Listed here are 7 crystals that contain nickel with their Debye temperature and elastic constant C33, as calculated with PET-OMat-S in UPET 0.3.1.

```
crystal           elastic Debye temperature (K)  C33 (GPa)
CrFeNiPt (P4mm)                             419      319.9
TiNiSi2 (P4/mmm)                            446      214.1
Mn2Ni (I4/mmm)                              391      228.6
NiAgAsBr (R3m)                              173      104.5
NiSnTe2 (R-3m)                              202       71.1
ScNi3B2 (P6/mmm)                            623      342.5
V2NiMoSi2 (R3m)                             329      288.9
```

No crystal here exceeds the Debye temperature of ScNi3B2, which is 623 K, and none falls below that of NiAgAsBr, which is 173 K. On the whole, the Debye temperature is higher where the elastic constant C33 is higher. The tendency does not hold for V2NiMoSi2 and TiNiSi2: with 288.9 GPa the elastic constant C33 of V2NiMoSi2 is higher than the 214.1 GPa of TiNiSi2, while the Debye temperature of V2NiMoSi2, 329 K, is lower than that of TiNiSi2, 446 K.